Minimum optical phonon frequency, maximum zone-centre phonon frequency without LO shift and formation energy of crystals that contain oxygen: calculated values

Calculated values of the minimum optical phonon frequency, maximum zone-centre phonon frequency without LO shift and formation energy are reported here for 11 crystals that contain oxygen. All calculations were carried out in SevenNet 0.13.0 at the SevenNet-0 level.

```json
[
  {"crystal": "Au2O3F", "structure": "R-3m", "min. optical phonon at Γ (cm⁻¹)": -147.56, "max. phonon at Γ, no LO shift (cm⁻¹)": 521.4, "formation energy (eV/atom)": -0.1640},
  {"crystal": "Na2CuSbO4", "structure": "P-6m2", "min. optical phonon at Γ (cm⁻¹)": -45.91, "max. phonon at Γ, no LO shift (cm⁻¹)": 751.2, "formation energy (eV/atom)": -1.1051},
  {"crystal": "Ti2SiPbO8", "structure": "P3m1", "min. optical phonon at Γ (cm⁻¹)": -125.12, "max. phonon at Γ, no LO shift (cm⁻¹)": 1018.1, "formation energy (eV/atom)": -2.3418},
  {"crystal": "SiCO4", "structure": "F-43m", "min. optical phonon at Γ (cm⁻¹)": -184.84, "max. phonon at Γ, no LO shift (cm⁻¹)": 1275.5, "formation energy (eV/atom)": -1.7385},
  {"crystal": "AlAuO2", "structure": "P6_3/mmc", "min. optical phonon at Γ (cm⁻¹)": 47.54, "max. phonon at Γ, no LO shift (cm⁻¹)": 668.7, "formation energy (eV/atom)": -1.9134},
  {"crystal": "BaPIO2", "structure": "Cmcm", "min. optical phonon at Γ (cm⁻¹)": -441.26, "max. phonon at Γ, no LO shift (cm⁻¹)": 672.0, "formation energy (eV/atom)": -1.8703},
  {"crystal": "SrTi2SnO6", "structure": "P4/mmm", "min. optical phonon at Γ (cm⁻¹)": -188.45, "max. phonon at Γ, no LO shift (cm⁻¹)": 672.0, "formation energy (eV/atom)": -2.7085},
  {"crystal": "Li2IrReO6", "structure": "R3", "min. optical phonon at Γ (cm⁻¹)": 156.05, "max. phonon at Γ, no LO shift (cm⁻¹)": 731.4, "formation energy (eV/atom)": -1.5143},
  {"crystal": "Mg4HfGeO8", "structure": "P3m1", "min. optical phonon at Γ (cm⁻¹)": 24.84, "max. phonon at Γ, no LO shift (cm⁻¹)": 750.0, "formation energy (eV/atom)": -2.5708},
  {"crystal": "ZrNbSn2O6", "structure": "P4/mmm", "min. optical phonon at Γ (cm⁻¹)": -168.70, "max. phonon at Γ, no LO shift (cm⁻¹)": 634.0, "formation energy (eV/atom)": -2.0855},
  {"crystal": "ZrGeO4", "structure": "P4/nbm", "min. optical phonon at Γ (cm⁻¹)": 129.74, "max. phonon at Γ, no LO shift (cm⁻¹)": 758.6, "formation energy (eV/atom)": -2.5022}
]
```

No clear relation between the minimum optical phonon frequency and the maximum zone-centre phonon frequency without LO shift is seen in this table. The highest minimum optical phonon frequency in the table is found for Li2IrReO6 (156.05 cm⁻¹), the lowest for BaPIO2 (-441.26 cm⁻¹).

A negative entry in the phonon frequency table is to be read as an imaginary frequency, and its presence shows that the structure is unstable in this form.